**Crystals that contain calcium: minimum direct gap and effective hole mass**

For 15 crystals that contain calcium I calculated the minimum direct gap and effective hole mass with PBE, using VASP. The results are in the table below. The mean atomic mass needs no calculation and follows directly from each formula.

| crystal | structure | mean atomic mass (u) | minimum direct gap (eV) | hole mass (mₑ) |
|---|---|---|---|---|
| Ca6SbAsN2 | Fm-3m | 46.52 | 0.56 | 0.2 |
| Ca2Br2O | Cmmm | 51.19 | 3.41 | 1.1 |
| CaGa2Si2O8 | P-3c1 | 27.98 | 3.84 | 2.8 |
| CaZn3O4 | Pm | 37.53 | 1.28 | 0.8 |
| Ca4HfO6 | R-3c | 39.53 | 3.78 | 1.8 |
| CaZn6O7 | Imm2 | 38.88 | 1.00 | 1.2 |
| CaZn5O6 | P31m | 38.58 | 1.19 | 0.7 |
| Ca2Ta2O7 | Fd-3m | 50.37 | 2.31 | 1.7 |
| Ca4SbPO | I4mm | 47.01 | 1.32 | 0.3 |
| SrCaZr2O6 | Cmmm | 40.61 | 3.36 | 1.3 |
| BaCaZr2O6 | I-42m | 45.59 | 3.67 | 1.3 |
| Ba4CaZr5O15 | Cmmm | 51.42 | 3.32 | 1.3 |
| CaSnSe2 | R-3m | 79.18 | 0.96 | 0.3 |
| CaLi2PbO4 | I-42m | 40.64 | 1.60 | 4.9 |
| CaTi2PbO6 | I4mm | 43.90 | 2.29 | 0.8 |

On the whole, effective hole mass rises with minimum direct gap in this table, with some exceptions. One exception is Ca2Br2O: its minimum direct gap is larger than that of CaLi2PbO4 (3.41 eV against 1.60 eV), yet its effective hole mass is smaller (1.1 mₑ against 4.9 mₑ). A further case is Ca4SbPO compared with CaZn6O7. Its minimum direct gap is larger (1.32 eV versus 1.00 eV), and still the effective hole mass comes out smaller for Ca4SbPO, at 0.3 mₑ against 1.2 mₑ for CaZn6O7. The largest minimum direct gap in the table belongs to CaGa2Si2O8 (3.84 eV), the smallest to Ca6SbAsN2 (0.56 eV).